## Computed minimum direct gaps of crystals of three elements

I ran mBJ+SOC calculations in VASP for 9 crystals of three elements, and the table collects the resulting minimum direct gaps. Before these calculations, the structures had been relaxed with a different method, PBEsol. The mean atomic mass column comes from the chemical formula alone, not from the calculations.

```
crystal  structure  minimum direct gap (eV)  mean atomic mass (u)
NaYbTe2       R-3m                      2.6                 112.8
BaTiO3        P3m1                      2.9                  46.6
KLiTe       P4/nmm                      3.8                  57.9
BaTiSe3       P3m1                      1.0                  84.4
NaYbS2        R-3m                      4.3                  65.0
GeSiC2       P-4m2                      2.6                  31.2
Si3SnC4      P-43m                      2.4                  31.4
NaYbSe2       R-3m                      3.7                  88.5
Pb2SeS        R-3m                      0.5                 131.4
```

Comparing the mean atomic mass with the minimum direct gap across the table, no obvious trend shows up. At the top end of the minimum direct gap column sits NaYbS2 with 4.3 eV. At the bottom end sits Pb2SeS with 0.5 eV.